Calculations with PBE in SIESTA 5.4.2 supplied the density of states near the Fermi level and substitution energy shown for the 8 point defects in crystals that contain titanium in this table.

| crystal | crystal structure | defect | DOS within 0.4 eV of the Fermi level (states/eV per atom) | substitution energy (eV) |
|---|---|---|---|---|
| TiIrO4 | Pmmm | N-doped, cell of 24 atoms | 0.34 | 3.357 |
| ZrTi2H3 | Ama2 | V-doped, cell of 24 atoms | 0.68 | 0.636 |
| ZrTiN2 | P4/mmm | B-doped, cell of 32 atoms | 0.41 | 2.776 |
| ZrTiSi2 | Pmn2_1 | Bi-doped, cell of 32 atoms | 0.40 | 3.102 |
| Ti2AlGa | Pmmm | Hg-doped, cell of 32 atoms | 0.82 | -0.171 |
| Ba2TiNbO6 | P4/mmm | Y-doped, cell of 30 atoms | 0.25 | 0.669 |
| HfTiSi4 | F222 | Ta-doped, cell of 36 atoms | 0.33 | -0.051 |
| Ti5CN4 | I4/m | Mo-doped, cell of 30 atoms | 0.39 | 2.650 |

No crystal here exceeds Hg-doped Ti2AlGa in density of states near the Fermi level, and none falls below Y-doped Ba2TiNbO6, whose value of 0.25 states/eV per atom compares with 0.82 states/eV per atom for Hg-doped Ti2AlGa. No consistent pattern links the substitution energy to the density of states near the Fermi level among these crystals.

All defects are treated as neutral, with energies given for atoms exchanged with the pure elements.